**Debye temperature and shear modulus of crystals that contain aluminium**

The table lists Debye temperature and shear modulus for 7 crystals that contain aluminium. All values were calculated with SevenNet-0+D3(BJ) in SevenNet.

```
crystal     structure  elastic Debye temperature (K)  shear modulus (GPa)
YSc4AlN6           Cm                          721.1               110.64
Al2InN3          Immm                          701.8               123.19
ScAlO3           C2/m                          659.6                69.81
YAlO3            Imma                          628.3                89.62
Y2AlGaO6           R3                          556.8                78.61
AlIn4P5           R3m                          288.4                27.48
Al4GaSb2P3        R3m                          288.2                22.20
```

The Debye temperature ranges from 288.2 K for Al4GaSb2P3 to 721.1 K for YSc4AlN6. The Debye temperature and the shear modulus mostly rise together. Where the Debye temperature is higher, the shear modulus is usually higher too. Compare YSc4AlN6 with Al2InN3. The Debye temperature is 721.1 K for YSc4AlN6 and 701.8 K for Al2InN3, so it is higher for YSc4AlN6. The shear modulus is 110.64 GPa for YSc4AlN6 and 123.19 GPa for Al2InN3, which is lower for YSc4AlN6.